# On the maximum gap near the Fermi level and distance to the site's neighbours of point defects in crystals that contain sulfur

The table that follows gives calculated values of maximum gap near the Fermi level and distance to the site's neighbours for 7 point defects in crystals that contain sulfur. All calculations were run in the unnamed plane-wave code with PBE.

| crystal | crystal structure | defect | max. gap near the Fermi level (eV) | mean distance to neighbours (Å) |
|---|---|---|---|---|
| Al2S3 | Cc | N-doped, cell of 30 atoms | 2.276 | 1.8020 |
| MgCdS2 | P3m1 | Ga-doped, cell of 36 atoms | 1.729 | 2.4571 |
| WS2 | – | In-doped, sheet, cell of 36 atoms | 0.765 | 2.6097 |
| SnS2 | Fd-3m | Sb-doped, cell of 24 atoms | 0.343 | 2.6665 |
| HgS | P3_221 | I-doped, cell of 24 atoms | 0.979 | 2.8823 |
| Pb5Se3S2 | C2/m | 11.1% Cl | 0.425 | 3.2127 |
| SnPbTeS | R3m | 7.69% Cl | 0.256 | 3.2712 |

Of the crystals listed, SnPbTeS with 7.69% Cl has the largest distance to the site's neighbours, at 3.2712 Å, and N-doped Al2S3 the smallest, at 1.8020 Å. A larger distance to the site's neighbours generally goes along with a smaller maximum gap near the Fermi level in this table. A comparison of I-doped HgS with In-doped WS2 runs the other way. With 2.8823 Å against 2.6097 Å, the distance to the site's neighbours of I-doped HgS is larger, while its maximum gap near the Fermi level, 0.979 eV against 0.765 eV, is larger.